Comparing formation energy, density and mean nearest-neighbour distance across crystals of three elements

We use VASP with PBE to calculate the formation energy, density and mean nearest-neighbour distance of 6 crystals of three elements. The table shows the results.

| crystal | formation energy (eV/atom) | density (g/cm³) | mean nearest-neighbour distance (Å) |
|---|---|---|---|
| Pt2NCl (P4_2) | 0.38 | 8.691 | 2.012 |
| FeCoB (Pbcm) | -0.28 | 7.847 | 2.132 |
| IrRuSi4 (P4/mmm) | -0.36 | 7.281 | 2.464 |
| GaIn4Bi5 (I-4m2) | 0.02 | 6.720 | 2.922 |
| ZnCuO2 (P-6m2) | -0.89 | 5.809 | 2.027 |
| RbNa3F4 (Pm-3m) | -2.57 | 2.865 | 2.556 |

The highest formation energy we find is that of Pt2NCl, 0.38 eV/atom, and the lowest formation energy is that of RbNa3F4, -2.57 eV/atom. Most crystals follow one pattern here: the higher the density, the higher the formation energy. The trend breaks for FeCoB and GaIn4Bi5. Although the density of FeCoB is higher (7.847 g/cm³, compared with 6.720 g/cm³ for GaIn4Bi5), the formation energy of FeCoB is lower (-0.28 eV/atom, compared with 0.02 eV/atom).